# Computed elastic constant C12, Debye temperature and lattice parameter a, crystals of the Cu3Au type that contain silver

The following table holds calculated elastic constant C12, Debye temperature and lattice parameter a for 7 crystals of the Cu3Au type that contain silver. We run all calculations with PBEsol in GPAW.

| crystal | C12 (GPa) | elastic Debye temperature (K) | a (Å) |
|---|---|---|---|
| Ag3As | 100 | 227.1 | 4.083 |
| AgPt3 | 207 | 267.8 | 3.942 |
| AgMo3 | 213 | 408.6 | 3.945 |
| Al3Ag | 62 | 289.4 | 4.037 |
| InAg3 | 98 | 209.7 | 4.135 |
| Ti3Ag | 112 | 236.3 | 4.035 |
| MgAg3 | 85 | 255.1 | 4.077 |

InAg3 shows the largest lattice parameter a in the table, at 4.135 Å, while AgPt3 has the smallest, at 3.942 Å. In most cases, a larger lattice parameter a goes together with a lower Debye temperature. Compare AgMo3 with AgPt3: AgMo3 has the larger lattice parameter a, 3.945 Å against 3.942 Å, while its Debye temperature of 408.6 K is higher than the 267.8 K of AgPt3. AgPt3 and AgMo3 have nearly the same lattice parameter a (3.942 Å and 3.945 Å), but clearly different Debye temperatures (267.8 K and 408.6 K).